Comparing surface energy and mean nearest-neighbour distance across films that contain cobalt

This table lists the surface energy and mean nearest-neighbour distance of 10 films that contain cobalt. The values were calculated with EAM in LAMMPS.

```
crystal         crystal structure    film  surface energy (J/m²)  mean nearest-neighbour distance (Å)
TaCo2Cu(11-20)               P3m1   8.0 Å                   1.82                               2.4508
Fe2Co(100)                   Fmmm   7.0 Å                   1.89                               2.4358
Fe3Co2Ni(100)                Cmmm   5.8 Å                   1.70                               2.4312
Fe3Co2(010)                  Fmmm   3.9 Å                   1.70                               2.4331
Fe4Co(001)                 I4/mmm   7.0 Å                   1.66                               2.4588
CoAu(110)                  P4/mmm   7.8 Å                   1.41                               2.6186
TaCo3(0001)                  R-3m  16.7 Å                   2.03                               2.5431
FeCo(100)                    Cmmm   6.9 Å                   2.00                               2.4337
Al2CoNi(100)                 P2_1   9.1 Å                   2.50                               2.3882
CoPt(110)                  P4/mmm   5.6 Å                   2.54                               2.5674
```

The mean nearest-neighbour distance does not show a clear connection to the surface energy here. The table spans values of the surface energy from 1.41 J/m² to 2.54 J/m². The top value is found for CoPt(110). The bottom value is found for CoAu(110).